**Calculated band gap and ionisation energy for films with (11-20) faces that contain tellurium**

For 10 films with (11-20) faces that contain tellurium, we calculated the band gap and ionisation energy with PBEsol in VASP, and the results are gathered in the table below. The crystal structures used here had been relaxed beforehand with PBE.

```
crystal,crystal structure,film,band gap (eV),ionisation energy (eV)
KScTeS(11-20),R3m,6.1 Å,1.085,4.31
Sn4PbTe2S3(11-20),R3m,8.6 Å,0.912,4.60
Al2TeC(11-20),R3m,7.3 Å,0.788,4.74
CdSnTeSe(11-20),R3m,8.7 Å,0.704,4.78
Sc2Te2Se(11-20),P-6m2,4.4 Å,0.392,5.03
ZnTe(11-20),wurtzite,10.9 Å,1.787,5.34
ZnCdTeSe(11-20),R3m,8.8 Å,1.409,5.52
Zn3TeSeS(11-20),P3m1,6.1 Å,1.886,5.65
MgCdTe2(11-20),P3m1,9.3 Å,1.936,5.70
Cd2TeSe(11-20),P3m1,4.5 Å,2.150,5.76
```

Among these crystals, Cd2TeSe(11-20) has the highest ionisation energy, at 5.76 eV, and KScTeS(11-20) the lowest ionisation energy, at 4.31 eV. Crystals with a higher ionisation energy mostly have a larger band gap as well, although this is a tendency rather than a strict rule. An exception appears with Sc2Te2Se(11-20) and KScTeS(11-20). The band gap of Sc2Te2Se(11-20) is smaller (0.392 eV, against 1.085 eV for KScTeS(11-20)), even though Sc2Te2Se(11-20) has the higher ionisation energy (5.03 eV, against 4.31 eV).